For 15 crystals of four elements, the formation energy and band gap given below were obtained from PBE+D3(BJ) calculations carried out in ABINIT. The mean atomic mass is included for reference. It is derived from the formula rather than from the calculations.

```
crystal            mean atomic mass (u)  formation energy (eV/atom)  band gap (eV)
LiLaSO (P4/nmm)                   48.48                     −2.6006           3.17
Bi2BrClO2 (Imma)                  94.22                     −1.3101           2.30
Bi4Br3ClO4 (I4mm)                 97.92                     −1.2902           2.23
In2IBrO2 (P4mm)                   78.07                     −1.1057           0.00
Mg2CdHgI8 (Pm)                   114.73                     −1.0059           1.85
Ga4Te2SeS (P3m1)                  80.64                     −0.4266           0.48
CdPbSeS (P-6m2)                  107.66                     −0.3539           0.00
GeSnSeS3 (P3m1)                   61.08                     −0.3478           0.00
InSbTeSe2 (R3m)                  104.42                     −0.2944           0.31
AlCuAsCl (R3m)                    50.23                     −0.2899           0.00
InSbTe2Se (R3m)                  114.15                     −0.2553           0.00
Sb2TeSeS (Pm)                     96.43                     −0.2543           0.33
GaB3P2N2 (Cm)                     24.01                     −0.2465           0.00
In2Sb2Te5Se (R3m)                119.01                     −0.2158           0.00
InB3P2N2 (P2_1/m)                 29.65                      0.0419           0.00
```

The highest formation energy in the table belongs to InB3P2N2 (0.0419 eV/atom), the lowest formation energy to LiLaSO (−2.6006 eV/atom). Formation energy and band gap are negatively correlated in this set: crystals whose formation energy is higher mostly have a smaller band gap. This does not apply to every pair. Sb2TeSeS has a higher formation energy than In2IBrO2 (−0.2543 eV/atom and −1.1057 eV/atom) and nevertheless a larger band gap (0.33 eV and 0.00 eV). Among the entries, 4 crystals contain oxygen. Their mean formation energy is −1.5766 eV/atom, against −0.3317 eV/atom for the rest of the table.